Calculated Fermi velocity and density of states near the Fermi level of crystals of three elements

Below are 8 crystals of three elements with their Fermi velocity and density of states near the Fermi level, as calculated in FLEUR with PBEsol. The structures used here come from an earlier relaxation with rev-vdW-DF2. The mean atomic mass is not a calculated result. It follows directly from the formula.

| crystal | mean atomic mass (u) | mean Fermi velocity (×10⁵ m/s) | DOS within 0.2 eV of the Fermi level (states/eV per atom) |
|---|---|---|---|
| PdPtS2 (R3m) | 91.4 | 5.8 | 0.6 |
| B2TeC (P3m1) | 40.3 | 6.2 | 0.2 |
| InAgSi (I4mm) | 83.6 | 10.0 | 0.4 |
| PdPtTe2 (R3m) | 139.2 | 7.5 | 0.5 |
| GePbC2 (P3m1) | 76.0 | 5.3 | 0.3 |
| InCuSi (I4mm) | 68.8 | 10.3 | 0.4 |
| InAuSi (I4mm) | 113.3 | 9.6 | 0.5 |
| InNiSi (I4mm) | 67.2 | 7.8 | 0.5 |

There is no clear pattern linking the Fermi velocity to the density of states near the Fermi level in this table. Down the group, the Fermi velocity drops step by step: InCuSi 10.3 ×10⁵ m/s, InAgSi 10.0 ×10⁵ m/s, InAuSi 9.6 ×10⁵ m/s. The Fermi velocity ranges from 5.3 ×10⁵ m/s for GePbC2 up to 10.3 ×10⁵ m/s for InCuSi.